# Calculated distance to the site's neighbours, change in volume per atom and gap between filled and empty levels for scandium-doped crystals that contain nitrogen

The distance to the site's neighbours, change in volume per atom and gap between filled and empty levels of 13 scandium-doped crystals that contain nitrogen are given in the table. All of them were obtained from calculations with PBEsol in VASP 6.6.1.

```
crystal     crystal structure                                                              defect  mean distance to neighbours (Å)  change in volume (%)  gap between filled and empty levels (eV)
AlBN2                    P3m1  Sc-doped, −2% biaxial strain in the (0001) plane, cell of 32 atoms                           1.9473                   1.5                                       2.8
AlN                  wurtzite                                          Sc-doped, cell of 36 atoms                           2.0459                   1.8                                       4.0
YGaN2                   P-4m2                                          Sc-doped, cell of 32 atoms                           2.0837                  -1.5                                       0.6
Al5GaN6                  P3m1                                          Sc-doped, cell of 48 atoms                           2.0315                   1.4                                       3.4
GaAl3N4                    Pm                                          Sc-doped, cell of 32 atoms                           2.0417                   2.0                                       3.4
Al2GaN3                    Cm                                          Sc-doped, cell of 36 atoms                           2.0515                   1.8                                       3.2
Al5Ga3N8                   Pm                                          Sc-doped, cell of 32 atoms                           2.0596                   1.9                                       3.2
SrHfC3N6                   R3                                          Sc-doped, cell of 44 atoms                           2.2655                  -3.3                                       0.0
GaAlN2                   P3m1                                          Sc-doped, cell of 32 atoms                           2.0419                   2.0                                       2.7
Al2Ga3InN6                 Pm                                          Sc-doped, cell of 24 atoms                           2.0590                   2.7                                       1.5
Al2GaIn3N6               P3m1                                          Sc-doped, cell of 36 atoms                           2.0614                  -0.6                                       0.4
GaN                  wurtzite                                          Sc-doped, cell of 36 atoms                           2.0567                   1.3                                       2.1
Zr3Ge3N8                   R3                                          Sc-doped, cell of 28 atoms                           2.0957                   1.3                                       0.1
```

As a rough guide, the crystals whose gap between filled and empty levels is larger are mostly the ones whose distance to the site's neighbours is smaller. An example that does not fit is Sc-doped AlN, whose gap between filled and empty levels of 4.0 eV is larger than the 2.8 eV of Sc-doped AlBN2, while its distance to the site's neighbours, at 2.0459 Å, is larger than the 1.9473 Å of Sc-doped AlBN2. Sc-doped AlN has the largest gap between filled and empty levels in the table, at 4.0 eV. The smallest gap between filled and empty levels belongs to Sc-doped SrHfC3N6, at 0.0 eV.